For 13 films with (100) faces, the ionisation energy, electron affinity and band gap were calculated with PBE+D3(BJ) using GPAW, and the results are collected below. All calculations start from structures that had already been relaxed with PBE.

```
crystal         crystal structure    film  ionisation energy (eV)  electron affinity (eV)  band gap (eV)
Al2O3(100)                   C2/m  17.4 Å                    6.83                     2.5          4.284
BAsO4(100)                    I-4   6.9 Å                    7.04                     3.7          3.340
AlGaO3(100)                  C2/m  11.8 Å                    6.83                     3.8          3.005
MgZn2SeS2(100)              I-4m2   6.0 Å                    5.80                     3.6          2.204
ZnSiN2(100)                Pna2_1   7.9 Å                    5.56                     3.6          2.007
Al3AsN2(100)                 Imm2   9.9 Å                    5.07                     3.7          1.332
SnO2(100)                  rutile   9.7 Å                    7.78                     6.5          1.322
NaBiS2(100)                  Fdd2  10.2 Å                    4.91                     3.9          1.017
BiSbSe3(100)                 Pnma   5.8 Å                    5.20                     4.2          0.956
LiBeP(100)                 P4/nmm   5.4 Å                    4.49                     3.7          0.795
BaCdSbF(100)               P4/nmm   7.0 Å                    3.23                     2.7          0.489
Li2AgSb(100)                 Cmcm   8.1 Å                    3.39                     2.9          0.459
In3Sb2P(100)                I-4m2   6.8 Å                    4.49                     4.3          0.230
```

Crystals with a larger band gap mostly have a higher ionisation energy as well. MgZn2SeS2(100) and SnO2(100) go against this: MgZn2SeS2(100) has a band gap of 2.204 eV and SnO2(100) one of 1.322 eV, but the ionisation energy is 5.80 eV for MgZn2SeS2(100) and 7.78 eV for SnO2(100), so that of MgZn2SeS2(100) is lower. Although the band gap is almost the same for Al3AsN2(100) and SnO2(100), at 1.332 eV and 1.322 eV, the ionisation energy differs clearly: 5.07 eV against 7.78 eV. Splitting the table helps here: 4 crystals contain oxygen, with a mean band gap of 2.988 eV, against 1.054 eV for the others.